We report calculated maximum atomic spin moment and density of states near the Fermi level for 8 iron-doped crystals that contain cobalt. Calculations used PBEsol in Quantum ESPRESSO 7.5.

```json
[
  {"crystal": "MnCoTe", "crystal structure": "half-Heusler", "defect": "Fe-doped, cell of 24 atoms", "max. spin moment of an atom (μB)": 3.34, "DOS within 0.4 eV of the Fermi level (states/eV per atom)": 0.46},
  {"crystal": "Al3CoNiCu", "crystal structure": "Amm2", "defect": "Fe-doped, cell of 24 atoms", "max. spin moment of an atom (μB)": 0.24, "DOS within 0.4 eV of the Fermi level (states/eV per atom)": 0.47},
  {"crystal": "Al2CoRu", "crystal structure": "R-3m", "defect": "Fe-doped, cell of 32 atoms", "max. spin moment of an atom (μB)": 1.77, "DOS within 0.4 eV of the Fermi level (states/eV per atom)": 0.60},
  {"crystal": "CrCo2Si", "crystal structure": "Heusler", "defect": "Fe-doped, cell of 32 atoms", "max. spin moment of an atom (μB)": 2.81, "DOS within 0.4 eV of the Fermi level (states/eV per atom)": 0.71},
  {"crystal": "AlCo", "crystal structure": "WC type", "defect": "Fe-doped, cell of 36 atoms", "max. spin moment of an atom (μB)": 1.25, "DOS within 0.4 eV of the Fermi level (states/eV per atom)": 0.74},
  {"crystal": "AlCoCuRu", "crystal structure": "I-4m2", "defect": "Fe-doped, cell of 32 atoms", "max. spin moment of an atom (μB)": 1.87, "DOS within 0.4 eV of the Fermi level (states/eV per atom)": 1.00},
  {"crystal": "CoNi2", "crystal structure": "I4/mmm", "defect": "Fe-doped, cell of 27 atoms", "max. spin moment of an atom (μB)": 2.61, "DOS within 0.4 eV of the Fermi level (states/eV per atom)": 1.10},
  {"crystal": "TaCo2", "crystal structure": "cubic Laves", "defect": "Fe-doped, cell of 24 atoms", "max. spin moment of an atom (μB)": 1.48, "DOS within 0.4 eV of the Fermi level (states/eV per atom)": 1.36}
]
```

No correlation between density of states near the Fermi level and maximum atomic spin moment can be identified from these values.